Below are maximum gap near the Fermi level and change in volume per atom for 9 point defects in crystals that contain iodine. Every value comes from r2SCAN calculations done in VASP 6.6.1.

<table>
<tr><th>crystal</th><th>crystal structure</th><th>defect</th><th>max. gap near the Fermi level (eV)</th><th>change in volume (%)</th></tr>
<tr><td>BaIF</td><td>P4/nmm</td><td>S-doped, cell of 24 atoms</td><td>3.243</td><td>3.61</td></tr>
<tr><td>NaAlI4</td><td>Pnma</td><td>Mg-doped, cell of 24 atoms</td><td>2.391</td><td>0.99</td></tr>
<tr><td>KI</td><td>rock salt</td><td>Rb-doped, cell of 32 atoms</td><td>4.562</td><td>0.87</td></tr>
<tr><td>CsBa2PI2</td><td>P-6m2</td><td>Te-doped, cell of 24 atoms</td><td>1.612</td><td>0.01</td></tr>
<tr><td>NaCa2TlI6</td><td>Amm2</td><td>Te-doped, cell of 30 atoms</td><td>2.777</td><td>-0.21</td></tr>
<tr><td>CsRbIBr</td><td>P4/mmm</td><td>S-doped, cell of 32 atoms</td><td>2.639</td><td>-0.36</td></tr>
<tr><td>TlPbI3</td><td>Cmcm</td><td>Al-doped, cell of 30 atoms</td><td>1.545</td><td>-2.48</td></tr>
<tr><td>CsGeI3</td><td>R3m</td><td>4.76% S</td><td>0.988</td><td>-4.91</td></tr>
<tr><td>AgIO3</td><td>P6_3</td><td>16.7% W</td><td>2.103</td><td>-5.18</td></tr>
</table>

Range of change in volume per atom: from -5.18 % for AgIO3 with 16.7% W up to 3.61 % for S-doped BaIF. There is a general tendency for a larger change in volume per atom to come with a larger maximum gap near the Fermi level. An exception is Mg-doped NaAlI4 against Te-doped NaCa2TlI6. Its change in volume per atom is larger (0.99 % against -0.21 %), yet its maximum gap near the Fermi level is smaller (2.391 eV against 2.777 eV).